Crystals that contain antimony: minimum direct gap, density and mean nearest-neighbour distance

This table contains 12 crystals that contain antimony with their minimum direct gap, density and mean nearest-neighbour distance, calculated with PW91 in SIESTA 5.4.2. The column for mean atomic mass is computed from the formula alone.

```
crystal,structure,minimum direct gap (eV),density (g/cm³),mean nearest-neighbour distance (Å),mean atomic mass (u)
K3Sb,P6_3/mmc,0.47,2.279,3.5475,60
CaMg2Sb2,P-3m1,1.37,3.797,2.9602,66
Mg3Sb2,P-3m1,1.06,3.904,2.9137,63
AlSb,wurtzite,1.02,4.044,2.7044,74
GaAlSb2,P3m1,0.17,4.655,2.6978,85
Al3Sb2As,I-4m2,0.93,3.915,2.6176,67
AlIn2SbP2,I-4m2,0.28,4.434,2.5649,73
Al2GaInSbAs3,P2_1,0.50,4.542,2.5423,73
Sr3LiSbO6,R-3c,3.18,5.053,2.1947,44
B2SbAs,P3m1,0.99,5.482,2.1587,55
LiCr4SbO8,I-4m2,1.33,4.850,2.0239,33
ScAlSb2O6,C2/m,1.44,5.333,1.9840,41
```

A higher density mostly goes with a smaller mean nearest-neighbour distance. GaAlSb2 departs from the tendency relative to AlIn2SbP2: density 4.655 g/cm³ against 4.434 g/cm³, mean nearest-neighbour distance 2.6978 Å against 2.5649 Å. Its mean nearest-neighbour distance is thus larger although its density is higher.

Crystals that contain oxygen (3 entries) have a mean density of 5.079 g/cm³, the others one of 4.117 g/cm³. The highest density in the table is that of B2SbAs (5.482 g/cm³), the lowest that of K3Sb (2.279 g/cm³).